Computed surface energy and band gap for a set of films with (11-20) faces

Calculated values (PBE, GPAW 26.7.0 with local orbitals) of the surface energy and band gap for 10 films with (11-20) faces follow.

<table>
<tr><th>crystal</th><th>crystal structure</th><th>film</th><th>surface energy (J/m²)</th><th>band gap (eV)</th></tr>
<tr><td>GeSnSe2(11-20)</td><td>R3m</td><td>6.2 Å</td><td>0.395</td><td>0.696</td></tr>
<tr><td>Al2AsP(11-20)</td><td>P3m1</td><td>4.0 Å</td><td>0.642</td><td>2.108</td></tr>
<tr><td>Ga2InSb2As(11-20)</td><td>P3m1</td><td>6.6 Å</td><td>0.418</td><td>0.381</td></tr>
<tr><td>Cd3Te2Se(11-20)</td><td>P3m1</td><td>9.2 Å</td><td>0.266</td><td>1.371</td></tr>
<tr><td>CaMg2Bi2(11-20)</td><td>P-3m1</td><td>9.6 Å</td><td>0.540</td><td>0.644</td></tr>
<tr><td>BeCdHgTe3(11-20)</td><td>P3m1</td><td>4.5 Å</td><td>0.157</td><td>2.044</td></tr>
<tr><td>AuPdSn2(11-20)</td><td>P-3m1</td><td>4.2 Å</td><td>0.685</td><td>0.000</td></tr>
<tr><td>CuAuSnBi(11-20)</td><td>P3m1</td><td>6.7 Å</td><td>0.697</td><td>0.000</td></tr>
<tr><td>PtTeSe(11-20)</td><td>P-3m1</td><td>7.8 Å</td><td>0.797</td><td>0.000</td></tr>
<tr><td>TaNbC(11-20)</td><td>P3m1</td><td>7.8 Å</td><td>3.332</td><td>0.000</td></tr>
</table>

On the whole, as surface energy rises, band gap falls, with some departures. An exception: Al2AsP(11-20), with surface energy 0.642 J/m², has a band gap of 2.108 eV, while GeSnSe2(11-20), with surface energy 0.395 J/m², has 0.696 eV. So Al2AsP(11-20) has the higher surface energy, but its band gap is larger.